### A look at elastic constant C11, Debye temperature, heat capacity at 300 K and formation energy in crystals of space group I4/mmm

For 7 crystals of space group I4/mmm, we calculated the elastic constant C11, Debye temperature, heat capacity at 300 K and formation energy. The calculations used PET-OMAD-S and were carried out in UPET.

| crystal | C11 (GPa) | elastic Debye temperature (K) | isobaric heat capacity at 300 K (J/(K·mol of atoms)) | formation energy (eV/atom) |
|---|---|---|---|---|
| TaAs2 | 236.2 | 357.46 | 24.5 | -0.30 |
| TaMo2 | 388.1 | 337.96 | 23.6 | -0.15 |
| CaCu2Si2 | 174.6 | 472.17 | 23.0 | -0.46 |
| ZrPd2Si2 | 212.6 | 372.53 | 22.8 | -0.88 |
| Al3Cu | 130.1 | 354.56 | 23.5 | -0.03 |
| YRu2Si2 | 258.6 | 418.45 | 22.3 | -0.94 |
| ZrHf2C3 | 419.5 | 531.85 | 19.4 | -0.98 |

The formation energy spans a range from -0.98 eV/atom for ZrHf2C3 to -0.03 eV/atom for Al3Cu. Crystals with a higher formation energy tend to have a higher heat capacity at 300 K as well.

The tendency does not hold for Al3Cu and TaAs2. Of the two, Al3Cu has the higher formation energy, at -0.03 eV/atom compared with -0.30 eV/atom. But its heat capacity at 300 K of 23.5 J/(K·mol of atoms) is lower than the 24.5 J/(K·mol of atoms) of TaAs2. On average, the formation energy is -0.76 eV/atom for the 3 crystals that contain silicon. For the rest, it is -0.36 eV/atom.